### Calculated volume per atom and density of crystals of three elements

PBE calculations in the unnamed plane-wave code give the volume per atom and density shown below for 11 crystals of three elements. The column of mean atomic mass needs no calculation, since the formula fixes it.

| crystal | structure | mean atomic mass (u) | volume per atom (Å³) | density (g/cm³) |
|---|---|---|---|---|
| LuY3O2 | P6/mmm | 78.9 | 37.0 | 3.55 |
| Nb2SnTe3 | R-3m | 114.6 | 31.8 | 5.99 |
| Al3InSb4 | Pmm2 | 85.4 | 31.6 | 4.49 |
| HfSn3Se8 | C2/m | 97.2 | 30.5 | 5.29 |
| CsPdMo | P4/nmm | 111.8 | 28.9 | 6.42 |
| TiBr2F | P6/mmm | 56.7 | 27.3 | 3.45 |
| Sb2P3H | P6/mmm | 56.2 | 20.4 | 4.58 |
| Ti2TeS | P-6m2 | 63.8 | 17.9 | 5.92 |
| CaHfH6 | Fm-3m | 28.1 | 17.8 | 2.62 |
| Co3NiSi8 | P4/mmm | 38.3 | 12.9 | 4.93 |
| BeGeF4 | Cmmm | 26.3 | 11.5 | 3.78 |

Of all entries, LuY3O2 has the largest volume per atom, at 37.0 Å³, and BeGeF4 the smallest, at 11.5 Å³. Crystals whose mean atomic mass is higher tend to have a larger volume per atom as well. This does not hold for CsPdMo and LuY3O2. Although CsPdMo has the higher mean atomic mass (111.8 u against 78.9 u), its volume per atom of 28.9 Å³ is smaller than the 37.0 Å³ of LuY3O2.